## Calculated bulk moduli for crystals of two elements

HSE06 calculations in the unnamed plane-wave code gave the bulk moduli listed here for 12 crystals of two elements. Mean atomic mass is fixed by the formula and is not a result of the calculations.

| crystal | mean atomic mass (u) | bulk modulus (GPa) |
|---|---|---|
| LaTe (rock salt) | 133.25 | 60 |
| LaSe (rock salt) | 108.94 | 75 |
| LaS (rock salt) | 85.48 | 87 |
| PtAl2 (fluorite) | 83.01 | 140 |
| PbF2 (fluorite) | 81.73 | 71 |
| LaN (rock salt) | 76.46 | 135 |
| Na2Te (antifluorite) | 57.86 | 20 |
| Li2Te (antifluorite) | 47.16 | 27 |
| ZrO2 (fluorite) | 41.07 | 263 |
| CoSi2 (fluorite) | 38.37 | 202 |
| NiSi2 (fluorite) | 38.29 | 162 |
| K2S (antifluorite) | 36.75 | 20 |

In this table, mean atomic mass and bulk modulus show no clear relation. With one element replaced by the next in its group, the bulk modulus goes down each time: LaS 87 GPa, LaSe 75 GPa, LaTe 60 GPa.